# Crystals that contain nitrogen: volume per atom, minimum direct gap and density

This table covers 9 crystals that contain nitrogen. Its columns hold the volume per atom, minimum direct gap and density, which we obtain from PW91 calculations in VASP 6.6.1. The column of mean atomic mass needs no calculation. We read it off the formula.

```
crystal            volume per atom (Å³)  mean atomic mass (u)  minimum direct gap (eV)  density (g/cm³)
Hf5GeN8 (F-43m)                   12.84                  76.9                      0.7             9.95
InAlN2 (R-3m)                     10.71                  42.5                      2.1             6.58
GaN (zinc blende)                 11.76                  41.9                      1.6             5.91
YAl2InN4 (P-42m)                  13.62                  39.2                      1.8             4.78
Ge3N4 (Fd-3m)                     10.43                  39.1                      1.7             6.23
Al2GaInN4 (P-42m)                 12.13                  36.8                      1.8             5.04
ScAlGa2N4 (Pm)                    12.15                  33.4                      2.6             4.57
Si5GeN8 (F-43m)                    8.71                  23.2                      3.5             4.43
BN (zinc blende)                   5.95                  12.4                      8.8             3.46
```

Where the mean atomic mass is higher, the density tends to be higher too. Compare GaN and Ge3N4. The mean atomic mass of GaN is higher, 41.9 u against 39.1 u, but its density is lower: 5.91 g/cm³ against 6.23 g/cm³.

The volume per atom explains the result. For GaN it is 11.76 Å³, for Ge3N4 only 10.43 Å³. Since density is the mean atomic mass divided by this volume, GaN ends up less dense even though its atoms weigh more. We find the highest density for Hf5GeN8, at 9.95 g/cm³, and the lowest density for BN, at 3.46 g/cm³.